# Crystals of space group R-3: minimum direct gaps

Calculations with TPSS in VASP 6.6.1 gave the minimum direct gaps shown here for 8 crystals of space group R-3. The crystal structures were relaxed beforehand with PBE. Unlike the other quantities, the mean atomic mass requires no calculation beyond the formula.

```
crystal,mean atomic mass (u),minimum direct gap (eV)
AlGaO3,29,3.995
TaNbAg2O6,59,1.567
CaSnO3,41,3.352
MgSiO3,20,6.091
Li2TaNbO6,38,2.950
Li16Nb2N8O,16,3.526
TiZnO3,32,3.182
Na2TaNbO6,42,2.320
```

The table shows a tendency for the mean atomic mass to be lower in crystals whose minimum direct gap is larger. An exception is AlGaO3: its minimum direct gap is larger than that of Li16Nb2N8O (3.995 eV against 3.526 eV), but its mean atomic mass is higher (29 u against 16 u). The largest minimum direct gap in the table belongs to MgSiO3 (6.091 eV), the smallest minimum direct gap to TaNbAg2O6 (1.567 eV). The 3 crystals that contain tantalum have a mean minimum direct gap of 2.279 eV, the remaining ones a mean of 4.029 eV.